### Computed maximum shift of a host atom, density of states near the Fermi level and outward shift of the neighbours of carbon vacancies in crystals that contain carbon

The values of maximum shift of a host atom, density of states near the Fermi level and outward shift of the neighbours below were calculated, not measured. They cover 12 carbon vacancies in crystals that contain carbon and were obtained with PBEsol in VASP 6.6.1.

```
crystal     crystal structure                                                                defect  max. shift of a host atom (Å)  DOS within 0.4 eV of the Fermi level (states/eV per atom)  mean outward shift of neighbours (Å)
Si8GeC3                  P3m1                             C vacancy (site 1 of 3), cell of 35 atoms                          1.452                                                      0.219                                -0.225
CrCS                   Pmn2_1                                           C vacancy, cell of 23 atoms                          1.255                                                      0.660                                -1.252
TaMo2Si2C5               P3m1                             C vacancy (site 4 of 5), cell of 39 atoms                          0.385                                                      0.519                                -0.165
WSiC2                    P3m1                             C vacancy (next to 4 W), cell of 31 atoms                          0.302                                                      0.298                                -0.276
NbSiC2                   P3m1                             C vacancy (site 4 of 6), cell of 47 atoms                          0.285                                                      0.349                                -0.248
Hf3MoC4                  R-3m                            C vacancy (next to 6 Hf), cell of 31 atoms                          0.146                                                      0.255                                 0.068
Sc4C3N                  Pm-3m                                           C vacancy, cell of 31 atoms                          0.109                                                      0.530                                 0.106
Hf2Ti2CN3                 R3m                                           C vacancy, cell of 31 atoms                          0.108                                                      0.355                                 0.077
NbC                    I4/mmm  C vacancy, −0.8% biaxial strain in the (001) plane, cell of 31 atoms                          0.105                                                      0.368                                 0.094
ZrTi3C3N                  R3m                             C vacancy (site 1 of 3), cell of 31 atoms                          0.105                                                      0.259                                 0.090
ZrHf4C5                  R-3m                             C vacancy (site 2 of 3), cell of 29 atoms                          0.101                                                      0.156                                 0.098
HfWC                     P3m1                                           C vacancy, cell of 26 atoms                          0.076                                                      0.512                                 0.033
```

The density of states near the Fermi level ranges from 0.156 states/eV per atom for the C vacancy in ZrHf4C5 to 0.660 states/eV per atom for the C vacancy in CrCS. In these data, the outward shift of the neighbours does not follow the density of states near the Fermi level in any clear way.